**Maximum shift of a host atom and defect formation energy of point defects in crystals that contain molybdenum**

What the table holds is the maximum shift of a host atom and defect formation energy of 15 point defects in crystals that contain molybdenum, and every value comes from a PBE+D3(BJ) calculation run in GPAW 26.7.0.

| crystal | crystal structure | defect | max. shift of a host atom (Å) | defect formation energy (eV) |
|---|---|---|---|---|
| WMoSe2S2 | P3m1 | W-on-Mo antisite, cell of 24 atoms | 0.006 | 0.2 |
| Li2Mo6P3Cl3 | Pm | Cl-on-Mo antisite (site 2 of 6), cell of 28 atoms | 0.508 | 1.4 |
| TiMoS4 | P-6m2 | Mo-on-Ti antisite, cell of 24 atoms | 0.020 | 1.4 |
| Mo2TeSeS2 | P3m1 | Te vacancy, cell of 23 atoms | 0.085 | 2.0 |
| TaMoTeS3 | P3m1 | Te vacancy, cell of 23 atoms | 0.067 | 2.3 |
| WMoTeSe3 | P3m1 | Te vacancy, cell of 23 atoms | 0.098 | 2.3 |
| VMoTe3S | P3m1 | Mo vacancy, cell of 23 atoms | 0.107 | 2.9 |
| NbW2MoS8 | P3m1 | S vacancy (site 7 of 8), cell of 35 atoms | 0.030 | 3.6 |
| Mo2TeSe2S | P3m1 | S vacancy, cell of 23 atoms | 0.045 | 3.6 |
| Mo2Se3S | P3m1 | S-on-Mo antisite (next to 3 S and 3 Se), cell of 24 atoms | 0.130 | 5.6 |
| ReMo3S8 | Pmm2 | S-on-Mo antisite (site 3 of 3), cell of 24 atoms | 0.056 | 5.7 |
| Mo4SeS7 | Pm | Mo vacancy (site 1 of 4), cell of 23 atoms | 0.498 | 6.1 |
| MoSeS | P-6m2 | Mo vacancy (next to 6 S), cell of 23 atoms | 0.045 | 6.8 |
| MoS2 | P6_3/mmc | Mo vacancy, +2.4% biaxial strain in the (0001) plane, cell of 23 atoms | 0.048 | 6.8 |
| WMoO4 | P-6m2 | W interstitial, cell of 25 atoms | 0.216 | 7.0 |

Nothing in the table has a maximum shift of a host atom above that of the Cl-on-Mo antisite in Li2Mo6P3Cl3, 0.508 Å, or below that of the W-on-Mo antisite in WMoSe2S2, 0.006 Å. Knowing the maximum shift of a host atom of one of these crystals wouldn't let us guess its defect formation energy with any confidence. On average, the 12 crystals that contain sulfur come to a maximum shift of a host atom of 0.095 Å, while the remaining crystals average 0.274 Å. So all defects here are neutral, with energies for atoms exchanged with the pure elements.